**Gap between filled and empty levels and maximum shift of a host atom of cadmium interstitials**

With PBE in Quantum ESPRESSO 7.5, the gap between filled and empty levels and maximum shift of a host atom were calculated for 6 cadmium interstitials. The results are listed in the table.

| crystal | crystal structure | defect | gap between filled and empty levels (eV) | max. shift of a host atom (Å) |
|---|---|---|---|---|
| ZnCdSeS | Pmm2 | Cd interstitial, cell of 33 atoms | 0.76 | 0.301 |
| NbAlCd2S6 | R3 | Cd interstitial, cell of 31 atoms | 0.00 | 1.349 |
| ZnCd3S4 | P-43m | Cd interstitial, cell of 33 atoms | 0.92 | 0.194 |
| Cd3SeS2 | P3m1 | Cd interstitial, cell of 25 atoms | 0.00 | 0.311 |
| ZnCdSe2 | Pmc2_1 | Cd interstitial, cell of 33 atoms | 0.45 | 0.181 |
| Cd3TeSeS | P3m1 | Cd interstitial, cell of 25 atoms | 0.00 | 0.159 |

For these crystals, the gap between filled and empty levels cannot be told from the maximum shift of a host atom. No clear relation is found.